Films with (001) faces that contain oxygen: surface energy, work function, band gap and mean nearest-neighbour distance

For 6 films with (001) faces that contain oxygen I computed the surface energy, work function, band gap and mean nearest-neighbour distance using LDA as implemented in SIESTA. The values are collected below.

```
crystal	crystal structure	film	surface energy (J/m²)	work function (eV)	band gap (eV)	mean nearest-neighbour distance (Å)
Ca2CuO3(001)	Immm	6.0 Å	1.12	2.677	0.0	2.06
TiWO4(001)	P-42_1m	11.6 Å	1.98	4.050	0.0	1.91
VO2(001)	P4_2/mnm	4.2 Å	2.04	4.673	0.0	1.79
SbO2(001)	C2/c	11.7 Å	1.79	6.473	0.0	2.04
IrO2(001)	rutile	4.8 Å	3.51	4.613	0.0	1.88
Sr2CrO4(001)	I4/mmm	12.6 Å	0.86	2.243	0.0	2.07
```

There is a tendency for the surface energy to be lower in crystals whose mean nearest-neighbour distance is larger, but it does not hold for every pair. Compare IrO2(001) with VO2(001): the first has the larger mean nearest-neighbour distance (1.88 Å against 1.79 Å) and still the higher surface energy (3.51 J/m² against 2.04 J/m²).